**Calculated mean nearest-neighbour distance, minimum direct gap and minimum optical phonon frequency of crystals that contain indium**

Calculations with LDA in SIESTA provided the mean nearest-neighbour distance, minimum direct gap and minimum optical phonon frequency of the 12 crystals that contain indium in the table.

| crystal | structure | mean nearest-neighbour distance (Å) | minimum direct gap (eV) | min. optical phonon at Γ (cm⁻¹) |
|---|---|---|---|---|
| GaIn3Te2Se2 | Cm | 2.635 | 0.16 | 37.3 |
| InSbS3 | R3m | 2.635 | 0.67 | 58.9 |
| In2SeS | P3m1 | 2.582 | 0.37 | 25.4 |
| InS | R3m | 2.518 | 0.65 | 46.6 |
| LiInSe2 | P-4m2 | 2.498 | 1.19 | 56.6 |
| AlInAsP | Pmm2 | 2.439 | 1.14 | 78.6 |
| InCuPI | I2_12_12_1 | 2.404 | 0.52 | 46.7 |
| InBi2BrO4 | P4/mmm | 2.387 | 1.69 | 43.5 |
| YIn5N6 | P-3m1 | 2.331 | 0.60 | 64.2 |
| ScInN2 | R-3m | 2.247 | 2.69 | 142.8 |
| In2CdO4 | spinel | 2.178 | 1.07 | 80.0 |
| ScInO3 | P6_3/mmc | 2.061 | 2.41 | 69.5 |

Among the listed crystals, the minimum optical phonon frequency is highest for ScInN2 (142.8 cm⁻¹) and lowest for In2SeS (25.4 cm⁻¹). Crystals with a larger mean nearest-neighbour distance tend to have a lower minimum optical phonon frequency, although not without exception. Although the mean nearest-neighbour distance of InSbS3 (2.635 Å) is larger than that of InBi2BrO4 (2.387 Å), the minimum optical phonon frequency of InSbS3 (58.9 cm⁻¹) is higher than that of InBi2BrO4 (43.5 cm⁻¹). A mean minimum optical phonon frequency of 39.8 cm⁻¹ is found for the 3 crystals that contain selenium, and one of 70.1 cm⁻¹ for the rest.

It cannot be concluded from these calculations that all of the crystals can be made. Some have not been realized outside computation.